# Table: distance to the site's neighbours and gap between filled and empty levels, point defects in crystals that contain tin

The table lists distance to the site's neighbours and gap between filled and empty levels for 15 point defects in crystals that contain tin, all calculated with HSE06 in the unnamed code.

| crystal | crystal structure | defect | mean distance to neighbours (Å) | gap between filled and empty levels (eV) |
|---|---|---|---|---|
| Ba3SnO | Pm-3m | N-doped, cell of 40 atoms | 2.69 | 0.00 |
| Cd2Sn2Sb3P | C2 | 25% Bi | 2.99 | 0.00 |
| Ca2SnO4 | Pbam | V-doped, cell of 28 atoms | 1.99 | 3.71 |
| Zn2GeSnAs4 | I-4 | In-doped, cell of 40 atoms | 2.61 | 0.00 |
| SiSn6O8 | F-43m | Pb-doped, cell of 30 atoms | 2.22 | 2.12 |
| SnO2 | rutile | 6.25% Pd | 2.00 | 3.17 |
| Sr2SnO4 | Cmce | V-doped, cell of 28 atoms | 1.94 | 3.16 |
| SrSnO3 | Imma | 4.17% S | 2.37 | 2.96 |
| Ag2HgSnSe2S2 | C2 | 25% Au | 2.77 | 1.18 |
| ZnCuAgSnTe4 | I-4 | Ti-doped, cell of 32 atoms | 2.63 | 0.83 |
| Ga4SnSb2Te | I-42m | Se-doped, cell of 32 atoms | 2.63 | 0.59 |
| Sn3Pb3Se5S | P3m1 | Sb-doped, cell of 48 atoms | 2.92 | 0.00 |
| MgAg2SnTe4 | I-42m | In-doped, cell of 40 atoms | 2.84 | 0.00 |
| Sr4SnO6 | R-3c | Ge-doped, cell of 44 atoms | 1.96 | 4.61 |
| Zn2Sn2Sb3As | C2 | Si-doped, cell of 32 atoms | 2.57 | 0.54 |

On the whole, crystals with a larger distance to the site's neighbours have a smaller gap between filled and empty levels, though not without exception. The trend fails for Ag2HgSnSe2S2 with 25% Au and In-doped Zn2GeSnAs4. Although the distance to the site's neighbours of Ag2HgSnSe2S2 with 25% Au is larger (2.77 Å, against 2.61 Å), its gap between filled and empty levels is larger, at 1.18 eV against 0.00 eV. Averaged over the 3 crystals that contain strontium, the gap between filled and empty levels is 3.58 eV. The remaining crystals average 1.01 eV.